Calculated electron affinity, mean nearest-neighbour distance and ionisation energy of sheets that contain sulfur

Using VASP and PBE, we calculated the electron affinity, mean nearest-neighbour distance and ionisation energy for 14 sheets that contain sulfur, and the table shows the results.

| crystal | electron affinity (eV) | mean nearest-neighbour distance (Å) | ionisation energy (eV) |
|---|---|---|---|
| ZrPb3S8 | 6.538 | 2.65 | 6.591 |
| Hf2TeSeS2 | 4.823 | 2.63 | 4.893 |
| Hf3TeSe2S3 | 4.917 | 2.61 | 5.654 |
| Pb4S3O | 2.928 | 2.61 | 3.837 |
| ZrHf2TeS5 | 5.032 | 2.58 | 5.165 |
| HfSnS4 | 6.245 | 2.56 | 6.596 |
| Hf4PtTe2S8 | 4.899 | 2.55 | 5.010 |
| ZrTiPt2S8 | 5.350 | 2.44 | 6.000 |
| NbIrS4 | 4.927 | 2.42 | 5.083 |
| TaReS4 | 4.445 | 2.41 | 5.631 |
| TaRhS4 | 5.416 | 2.39 | 5.886 |
| NiSbS3 | 4.775 | 2.36 | 4.914 |
| NiAsS3 | 5.006 | 2.32 | 5.099 |
| Cu2SO4 | 3.368 | 1.60 | 5.481 |

Of all the crystals here, ZrPb3S8 has the largest electron affinity (6.538 eV) and Pb4S3O the smallest (2.928 eV). A larger electron affinity mostly comes with a higher ionisation energy. The trend does not hold for Hf4PtTe2S8 and Cu2SO4. With 4.899 eV against 3.368 eV, Hf4PtTe2S8 is the one whose electron affinity is larger, but its ionisation energy is lower (5.010 eV against 5.481 eV). Among the 3 crystals that contain zirconium, the mean electron affinity is 5.640 eV. The remaining crystals average 4.704 eV.